Volume per atom, density and band gap of crystals that contain sulfur

For 11 crystals that contain sulfur, volume per atom, density and band gap as calculated with LDA+SOC using the unnamed plane-wave code. Mean atomic mass: from the formula, not from the calculations.

| crystal | volume per atom (Å³) | density (g/cm³) | mean atomic mass (u) | band gap (eV) |
|---|---|---|---|---|
| ScS (rock salt) | 16.568 | 3.86 | 39 | 0.000 |
| MoS2 (R3m) | 16.904 | 5.24 | 53 | 0.676 |
| WS2 (P6_3/mmc) | 17.146 | 8.00 | 83 | 0.789 |
| MoSeS (P6_3mc) | 18.107 | 6.33 | 69 | 0.630 |
| WMoSe2S2 (P3m1) | 18.183 | 7.64 | 84 | 0.634 |
| WSeS (P6_3mc) | 18.247 | 8.94 | 98 | 0.702 |
| HfSeS (P6_3mc) | 21.813 | 7.35 | 97 | 0.000 |
| Y2S3 (P-3m1) | 21.957 | 4.14 | 55 | 1.496 |
| SnSeS (P6_3mc) | 22.012 | 5.78 | 77 | 0.000 |
| ZrSeS (P6_3mc) | 22.099 | 5.07 | 67 | 0.000 |
| Al4TeSe2S (P3m1) | 24.522 | 3.60 | 53 | 0.167 |

Density is highest for WSeS (8.94 g/cm³) and lowest for Al4TeSe2S (3.60 g/cm³). On the whole, the higher the density, the higher the mean atomic mass. Against the trend, WS2 has a higher density than HfSeS, 8.00 g/cm³ against 7.35 g/cm³, while its mean atomic mass of 83 u is lower than the 97 u of HfSeS. More room per atom (21.813 Å³ for HfSeS, 17.146 Å³ for WS2) makes HfSeS the less dense crystal, even with heavier atoms. 3 crystals contain tungsten. Their mean density is 8.19 g/cm³, that of the others 5.17 g/cm³.